### Table of formation energies for crystals of space group P3m1

This table reports the formation energies of 15 crystals of space group P3m1, calculated with r2SCAN+D3(BJ) using GPAW. The mean atomic mass is not a calculated result but follows directly from the chemical formula.

\begin{tabular}{lrr}
\hline
crystal & mean atomic mass (u) & formation energy (eV/atom) \\
\hline
B8P3N5 & 15.59 & -0.3860 \\
B2PN & 16.65 & 0.0104 \\
KMgBiH6 & 30.94 & 0.0777 \\
Li4Ga4Se7S & 55.72 & -0.7278 \\
Nb4TeS7 & 60.30 & -1.1644 \\
Ti4Se7S & 64.69 & -1.1982 \\
ReMo3Se3S5 & 72.61 & -0.7898 \\
Nb4TeSe4S3 & 75.94 & -1.0267 \\
NbWSe2S2 & 83.13 & -0.9505 \\
ReMoSe2S2 & 84.04 & -0.5961 \\
Ti2Re2Se7S & 87.75 & -0.7083 \\
PtW3Se3S5 & 95.32 & -0.6050 \\
Re2Mo2Se7S & 95.76 & -0.4863 \\
Sn4Te3Se5 & 104.37 & -0.1018 \\
Au8TeSe4S3 & 132.21 & 0.1414 \\
\hline
\end{tabular}

Within this set, the mean atomic mass does not follow the formation energy in any obvious way. Across the table, the formation energy ranges from −1.1982 eV/atom for Ti4Se7S to 0.1414 eV/atom for Au8TeSe4S3.